# Table: longitudinal speed of sound and isotopically pure lattice thermal conductivity at 300 K for crystals of three elements

The table lists longitudinal speed of sound and isotopically pure lattice thermal conductivity at 300 K for 7 crystals of three elements, calculated with PET-OMAD-S in UPET.

```
crystal,structure,longitudinal speed of sound (km/s),"lattice thermal conductivity at 300 K, single isotopes (W/(m K))"
Ga2InP3,I-4m2,5.2,43.6
NbRhSi,half-Heusler,6.3,36.6
AlIn2P3,I-4m2,5.3,29.3
AlIn3As4,P3m1,4.2,12.6
LuTaO4,C2/c,4.8,2.2
KInSe2,I4/mcm,2.9,1.7
K4ZnP2,R-3m,3.8,1.0
```

Crystals with a higher isotopically pure lattice thermal conductivity at 300 K tend to have a higher longitudinal speed of sound as well. Compare Ga2InP3 with NbRhSi: the isotopically pure lattice thermal conductivity at 300 K of Ga2InP3 is higher at 43.6 W/(m K) (against 36.6 W/(m K)), but its longitudinal speed of sound of 5.2 km/s is lower than the 6.3 km/s of NbRhSi. Of all entries, K4ZnP2 shows the lowest isotopically pure lattice thermal conductivity at 300 K, 1.0 W/(m K), and Ga2InP3 the highest isotopically pure lattice thermal conductivity at 300 K, 43.6 W/(m K).